The densities of states near the Fermi level shown for the following 10 crystals that contain silicon were obtained by calculation, with LDA as the method and GPAW as the code. The structures used here come from an earlier relaxation with r2SCAN. The mean atomic mass in the table follows from the chemical formula alone.

```
crystal     structure  DOS within 0.2 eV of the Fermi level (states/eV per atom)  mean atomic mass (u)
TaPdSi          P-62m                                                      0.800                105.15
ZrTaSi         P4/nmm                                                      0.450                100.09
TiIrSi          P-62m                                                      0.683                 89.39
TiTa2WSi4        Pmm2                                                      0.446                 88.24
Ta2Si3Ge         Amm2                                                      0.286                 86.46
HfTaPd2Si4         Pm                                                      0.316                 85.58
BaPdSiGe2        I4mm                                                      0.391                 83.42
TiCoSi4          Amm2                                                      0.562                 36.52
TiSi2            Fddd                                                      0.375                 34.68
MoSi3C4          P3m1                                                      0.234                 28.53
```

On the whole, the density of states near the Fermi level and the mean atomic mass rise together: a higher density of states near the Fermi level mostly goes with a higher mean atomic mass. The trend does not hold for TiCoSi4 and Ta2Si3Ge. Although TiCoSi4 has a higher density of states near the Fermi level (0.562 states/eV per atom versus 0.286 states/eV per atom), its mean atomic mass is lower, at 36.52 u compared with 86.46 u.